The table below gives Poisson's ratio, lattice parameter a, Young's modulus and density for 11 crystals with the rock-salt structure that contain nitrogen. All values were obtained from CHGNet 0.3.0 calculations carried out in the chgnet package.

\begin{tabular}{lrrrr}
\hline
crystal & Poisson's ratio & a (Å) & Young's modulus (GPa) & density (g/cm³) \\
\hline
AlN & 0.24 & 4.06 & 336.91 & 4.053 \\
ScN & 0.33 & 4.52 & 177.50 & 4.233 \\
TiN & 0.37 & 4.25 & 201.38 & 5.363 \\
CrN & 0.37 & 4.16 & 122.94 & 6.093 \\
VN & 0.47 & 4.13 & 36.06 & 6.140 \\
LaN & 0.39 & 5.30 & 98.69 & 6.836 \\
ZrN & 0.40 & 4.61 & 134.28 & 7.112 \\
InN & 0.34 & 4.73 & 92.70 & 8.105 \\
ThN & 0.37 & 5.17 & 154.40 & 11.815 \\
HfN & 0.41 & 4.53 & 127.34 & 13.733 \\
TaN & 0.48 & 4.43 & 30.06 & 14.926 \\
\hline
\end{tabular}

In general, the Young's modulus is lower where the Poisson's ratio is higher, with some exceptions. ZrN runs against this trend. Its Poisson's ratio is higher than that of InN (0.40 against 0.34), yet its Young's modulus is higher (134.28 GPa against 92.70 GPa).

The Poisson's ratio rises steadily through the series TiN 0.37, ZrN 0.40, HfN 0.41, in which one element moves down its group. Of all entries, TaN shows the highest Poisson's ratio and AlN the lowest, at 0.48 and 0.24 respectively.